**Calculated density of states near the Fermi level and density of crystals that contain silicon**

Calculations with revPBE, carried out in GPAW 26.7.0, provide the density of states near the Fermi level and density of the 12 crystals that contain silicon listed below. The mean atomic mass is included for reference. It is determined by the formula, not by the calculations.

```
crystal   structure  mean atomic mass (u)  DOS within 0.2 eV of the Fermi level (states/eV per atom)  density (g/cm³)
TiSi           Cmmm                  38.0                                                      0.596             4.24
W2SiB         P-6m2                 101.6                                                      0.619            12.68
WSiGe          I4mm                  94.9                                                      0.182            10.71
MgNi3Si       Pm-3m                  45.7                                                      0.628             4.89
Pt2Si        I4/mmm                 139.4                                                      0.258            14.43
Si3GeC2       I-4m2                  30.2                                                      0.204             3.67
Si3Pb         P-4m2                  72.9                                                      0.052             4.78
HfCo2Si2     I4/mmm                  70.5                                                      0.539             8.58
NiSi2      fluorite                  38.3                                                      0.307             4.65
SiSn          P-3m1                  73.4                                                      0.277             4.33
SiC       NiAs type                  20.0                                                      0.119             3.85
CoPt2Si6     I4/mmm                  68.6                                                      0.178             7.43
```

The highest density in the table belongs to Pt2Si (14.43 g/cm³). The lowest belongs to Si3GeC2 (3.67 g/cm³). The data indicate that density and mean atomic mass tend to increase together. A higher density is mostly accompanied by a higher mean atomic mass. One exception is MgNi3Si, compared with SiSn. Although the density of MgNi3Si is higher (4.89 g/cm³ against 4.33 g/cm³), its mean atomic mass (45.7 u) is lower than that of SiSn (73.4 u). Heavier atoms would by themselves make SiSn denser than MgNi3Si. They occupy more space, however (28.13 Å³ per atom against 15.50 Å³), and this accounts for its lower density. The comparison of CoPt2Si6 with Si3Pb also runs counter to the tendency, since CoPt2Si6 has a higher density than Si3Pb, 7.43 g/cm³ against 4.78 g/cm³, but its mean atomic mass of 68.6 u is lower than the 72.9 u found for Si3Pb. The lower density of Si3Pb relative to CoPt2Si6, despite its heavier atoms, is explained by volume. Each atom of Si3Pb occupies 25.33 Å³, compared with 15.33 Å³ in CoPt2Si6.